# Maximum atomic spin moment and formation energy of crystals that contain iron

This report covers 15 crystals that contain iron. Their maximum atomic spin moment and formation energy were obtained from PBEsol calculations carried out with the unnamed plane-wave code.

```
crystal         structure  max. spin moment of an atom (μB)  formation energy (eV/atom)
InFe4AuSe8          F-43m                             0.896                      -0.233
Ta6Fe7               R-3m                             1.308                      -0.245
Fe2NiC                 Cc                             1.550                       0.041
ThFe2         cubic Laves                             1.673                      -0.063
BaHfFe2O6          P4/mmm                             1.689                      -2.027
Mn5Fe5Si2B4            Cm                             1.887                      -0.447
MnFeCo6            P4/mmm                             2.418                       0.054
Fe2Ni3               R-3m                             2.435                      -0.005
FeCo3Si2               Cm                             2.553                      -0.455
InFe3Co2Ir2          Pmmm                             2.901                       0.089
Fe3Ni8Au             Pmmm                             2.911                      -0.029
Mn3Fe2Ni4Pt3           Pm                             2.982                      -0.081
FeAu7               Fm-3m                             3.093                       0.123
LiMn2FeO6              R3                             3.367                      -1.745
LaAl2FeO6           I-42m                             3.703                      -2.601
```

Among these crystals, LaAl2FeO6 has the lowest formation energy, -2.601 eV/atom, while FeAu7 has the highest formation energy, 0.123 eV/atom. We looked for a trend between the formation energy and the maximum atomic spin moment here and found none worth stating. Averaged over the 3 crystals that contain oxygen, the formation energy is -2.124 eV/atom. For the remaining crystals the average is -0.104 eV/atom.